**Computed volume per atom and Debye temperature, crystals that contain oxygen**

Below are volume per atom and Debye temperature of 16 crystals that contain oxygen. All values come from rigid-ion Morse calculations run in LAMMPS 22 Jul 2025.

```
crystal,volume per atom (Å³),elastic Debye temperature (K)
Al2O3 (R3m),8.8,800
Mg4SiGeSn2O12 (R3),10.2,678
Mg3ZnGe2O8 (R-3m),10.3,651
CaZrO3 (Imma),13.2,643
ZrSn3O8 (R-3),11.2,642
GeSn3O8 (Cmmm),11.3,638
SrTiO3 (P4/mbm),12.1,630
SnO2 (Pbcn),11.8,576
BaSr2ZrTi2O9 (P-3m1),13.0,574
SrZnSi2O6 (C2/c),11.7,529
Ca3ZnO4 (R-3m),12.4,516
Ba3Zr2O7 (I4/mmm),16.1,436
MgZn4O5 (P6_3mc),11.7,397
ZnNiO2 (Cm),11.8,377
Ba2Sr2CaO5 (Cm),17.8,337
CaZn3O4 (P-43m),13.1,292
```

In most cases a larger volume per atom comes with a lower Debye temperature. Not every pair follows this. For CaZrO3 the volume per atom is 13.2 Å³, for MgZn4O5 it is 11.7 Å³, yet the Debye temperature of CaZrO3, at 643 K, is higher than the 397 K of MgZn4O5. The Debye temperature spans 292 K (CaZn3O4) to 800 K (Al2O3). Crystals that contain germanium, 3 in all, show a mean Debye temperature of 656 K. For the others the mean is 519 K.